# Calculated volumes per atom of crystals of the CsCl type that contain indium

Using VASP 6.6.1 at the PBEsol level, I obtained the volumes per atom for 16 crystals of the CsCl type that contain indium, as tabulated below. Note on the mass column: these values follow from the formulas and were not computed.

```
crystal,volume per atom (Å³),mean atomic mass (u)
TiIn,18.6,81.34
InPt,17.4,154.95
ZrIn,21.5,103.02
GaIn,22.0,92.27
InBi,28.0,161.90
ZnIn,20.3,90.10
InIr,16.6,153.52
TaIn,18.9,147.88
InSn,26.1,116.76
LaIn,29.5,126.86
NbIn,18.9,103.86
HfIn,21.1,146.66
InCu,16.8,89.18
InSb,26.0,118.29
InW,17.6,149.33
InAu,20.1,155.89
```

LaIn shows the largest volume per atom in the table, 29.5 Å³, while InIr shows the smallest, 16.6 Å³. Sorting the crystals by volume per atom reveals no clear pattern in the mean atomic mass. The series TiIn 18.6 Å³, ZrIn 21.5 Å³, HfIn 21.1 Å³ shows a volume per atom that changes direction along the group. A nearly identical volume per atom (16.6 Å³ for InIr, 16.8 Å³ for InCu) does not imply a similar mean atomic mass: the values are 153.52 u and 89.18 u.